**Results: degree of spin polarisation near the Fermi level, maximum atomic spin moment and density of states near the Fermi level of crystals that contain oxygen**

The values of degree of spin polarisation near the Fermi level, maximum atomic spin moment and density of states near the Fermi level shown here for 8 crystals that contain oxygen come from LDA (VWN) calculations carried out in FLEUR MaX-R8.1. Before these calculations, all structures had been relaxed using PBE. The column for mean atomic mass is derived from the formula alone and is not a calculated result.

| crystal | degree of spin polarisation (%) | max. spin moment of an atom (μB) | mean atomic mass (u) | DOS within 0.2 eV of the Fermi level (states/eV per atom) |
|---|---|---|---|---|
| VO2 (P4_2/mnm) | 68.86 | 0.9 | 28 | 0.6 |
| NbVO4 (Cmmm) | 82.69 | 1.4 | 35 | 0.6 |
| MnO (rock salt) | 34.03 | 4.1 | 35 | 0.5 |
| CoO (rock salt) | 73.10 | 2.5 | 37 | 2.0 |
| Sr2ZrRuO6 (C2/m) | 81.11 | 1.2 | 46 | 0.3 |
| La2ScFeO6 (R-3) | 5.83 | 3.5 | 47 | 0.5 |
| Sc2RuBiO6 (R3) | 90.96 | 0.7 | 50 | 0.5 |
| FeRuBi2O6 (R3) | 25.45 | 3.5 | 67 | 0.7 |

The degree of spin polarisation near the Fermi level is highest for Sc2RuBiO6 and lowest for La2ScFeO6, at 90.96 % and 5.83 % respectively. On the whole, crystals with a larger maximum atomic spin moment have a lower degree of spin polarisation near the Fermi level, though the trend is not strict. This does not hold for NbVO4 and VO2. The maximum atomic spin moment of NbVO4 is larger (1.4 μB against 0.9 μB), but its degree of spin polarisation near the Fermi level of 82.69 % is higher than the 68.86 % of VO2.